Crystals of space group C2/m: density of states near the Fermi level, mean nearest-neighbour distance and density

Listed: density of states near the Fermi level, mean nearest-neighbour distance and density of 15 crystals of space group C2/m, computed with r2SCAN in VASP. No calculation was needed for the mean atomic mass, which follows directly from the formula.

| crystal | mean atomic mass (u) | DOS within 0.2 eV of the Fermi level (states/eV per atom) | mean nearest-neighbour distance (Å) | density (g/cm³) |
|---|---|---|---|---|
| Ni4Pd | 68.2 | 1.3 | 2.4520 | 9.8 |
| PtRu2 | 132.4 | 0.9 | 2.6266 | 15.5 |
| Ag2Pt3 | 160.2 | 0.7 | 2.7773 | 16.6 |
| Ni2Cu3 | 61.6 | 0.7 | 2.4810 | 9.3 |
| Ta4Ru2N3 | 107.6 | 0.6 | 2.1117 | 14.0 |
| NiCuPd2Sn4 | 101.2 | 0.4 | 2.6085 | 8.9 |
| In2Ni3Sb2 | 92.7 | 0.4 | 2.5561 | 8.5 |
| Ag3BiTe4 | 130.4 | 0.4 | 2.8606 | 7.8 |
| TaNb4C5 | 61.3 | 0.3 | 2.2220 | 9.1 |
| TiRuBi2O6 | 66.3 | 0.3 | 2.0337 | 8.7 |
| VW2Si6 | 65.2 | 0.3 | 2.5671 | 8.2 |
| CrCo2Se4 | 69.4 | 0.2 | 2.4192 | 6.5 |
| Al3Cu4 | 47.9 | 0.2 | 2.5367 | 6.2 |
| Al4CuRu | 45.4 | 0.2 | 2.5813 | 5.5 |
| B2AsN | 27.6 | 0.1 | 1.6285 | 4.2 |

A higher density mostly goes with a higher density of states near the Fermi level here. Against this trend, the density of states near the Fermi level of TaNb4C5 (0.3 states/eV per atom) is lower than that of In2Ni3Sb2 (0.4 states/eV per atom), even though the density of TaNb4C5 (9.1 g/cm³) is higher than that of In2Ni3Sb2 (8.5 g/cm³). At 16.6 g/cm³, the density of Ag2Pt3 is the highest in the table. The lowest is that of B2AsN, at 4.2 g/cm³.